Young's modulus and elastic constant C44 of crystals that contain silver

Here we compare 12 crystals that contain silver. For each, the table gives the Young's modulus and elastic constant C44. These were calculated with PET-MAD-S 1.6, using UPET 0.3.1.

```
crystal	structure	Young's modulus (GPa)	C44 (GPa)
LiAg	CsCl type	36.46	30
Ti4Al5Ag	P4/mmm	146.43	78
In3Cd2Ag3	P-6m2	42.59	19
Tl2CuAgTe4	I-4	37.21	21
AlCuAg2	I-4m2	63.15	48
CsRbInAgF6	F-43m	39.71	12
NaAgSe	P4/nmm	43.89	17
Cs2YAgCl6	P4/mmm	29.36	7
Zn3Ag3Au2	P4mm	67.51	37
Ag3Sb	Cu3Au type	61.03	22
ScAgS2	I-42d	21.24	10
InAg3	Cu3Au type	56.95	31
```

Ti4Al5Ag has the highest Young's modulus here, 146.43 GPa. ScAgS2 has the lowest, 21.24 GPa. A higher Young's modulus usually means a higher elastic constant C44 in this table. The link is a tendency, not an exact one. Compare NaAgSe with LiAg. The Young's modulus of NaAgSe is higher, 43.89 GPa against 36.46 GPa. But the elastic constant C44 of NaAgSe is lower, 17 GPa against 30 GPa. Calculations of this kind do not show whether all of these crystals can be made. Some of them exist only on paper.